The band gap, volume per atom and formation energy given here for 10 crystals of three elements came from LDA calculations run in CP2K.

```
crystal            band gap (eV)  volume per atom (Å³)  formation energy (eV/atom)
Sn2SeS3 (R-3m)               0.5                23.141                       -0.44
GeSnO4 (Pmn2_1)              1.3                10.372                       -1.88
InBiSe3 (C2/m)               0.3                25.762                       -0.41
AlGa5Sb6 (Pm)                0.3                27.880                       -0.16
ZnSn5Se6 (Cmm2)              0.0                25.193                       -0.25
Al3P2N (Imm2)                0.2                16.067                       -0.85
Hg3Pb2Se5 (I-4m2)            0.3                31.308                       -0.18
MnBN2 (P-6m2)                0.0                11.973                       -0.28
Al2HgTe4 (P-42m)             1.0                30.985                       -0.38
GePbAs2 (R3m)                0.0                28.719                        0.13
```

Hg3Pb2Se5 came out with the largest volume per atom (31.308 Å³), while GeSnO4 had the smallest (10.372 Å³). Where the formation energy was higher, the volume per atom was mostly larger too. Not every pair followed it. AlGa5Sb6 had a higher formation energy than Al2HgTe4 (-0.16 eV/atom against -0.38 eV/atom), but a volume per atom of 27.880 Å³, which was smaller than the 30.985 Å³ of Al2HgTe4.